Computed lattice parameter a and band gap on the k-point mesh for crystals of space group R-3m that contain fluorine

We calculated the lattice parameter a and band gap on the k-point mesh of 10 crystals of space group R-3m that contain fluorine with PBE+U, using VASP, and the results are given below. Zero stands for any gap under 0.1 eV.

| crystal | a (Å) | gap on the k-point mesh (eV) |
|---|---|---|
| Rb3Co2NiF9 | 6.07 | 3.1 |
| Cs2ZrCo3F12 | 7.52 | 3.2 |
| K2LiCr3F12 | 7.35 | 3.2 |
| Rb2Ni3PbF12 | 7.41 | 1.2 |
| K4MnNi3F12 | 5.89 | 4.2 |
| Rb4MnNi3F12 | 6.03 | 4.5 |
| Rb4CoNi3F12 | 5.98 | 3.5 |
| Cs2HfNi3F12 | 7.44 | 4.7 |
| Cs4MnNi3F12 | 6.23 | 4.7 |
| Cs4MnPd3F12 | 6.34 | 1.0 |

We saw no clear link between the band gap on the k-point mesh and the lattice parameter a of these crystals. For the crystals that contain manganese, 4 in all, the mean lattice parameter a came to 6.12 Å. The others averaged 6.96 Å.